Calculated maximum atomic spin moment and density of states near the Fermi level for crystals that contain iron

For 10 crystals that contain iron I computed the maximum atomic spin moment and density of states near the Fermi level with PBE in SIESTA, and the results are collected in the table below.

| crystal | max. spin moment of an atom (μB) | DOS within 0.2 eV of the Fermi level (states/eV per atom) |
|---|---|---|
| Cd2FeAgTe4 (Cm) | 3.428 | 0.5 |
| MnFeNi2 (P4/mmm) | 3.380 | 0.7 |
| MnFeCo2Ni4 (Pmm2) | 3.081 | 0.9 |
| FePd (NiAs type) | 3.002 | 0.8 |
| Fe2NiPt (Pmmm) | 2.869 | 0.6 |
| Fe3Co2 (P4/mmm) | 2.836 | 0.5 |
| FeNi (Cmmm) | 2.759 | 0.8 |
| Mn2Fe4HgGe (R-3m) | 2.208 | 1.4 |
| FeCuH4 (Cmmm) | 2.053 | 0.5 |
| VFeB2 (Amm2) | 1.650 | 0.5 |

For the 3 crystals that contain manganese, the mean density of states near the Fermi level is 1.0 states/eV per atom. The rest of the table averages 0.6 states/eV per atom. Comparing the density of states near the Fermi level with the maximum atomic spin moment row by row, no consistent pattern shows up.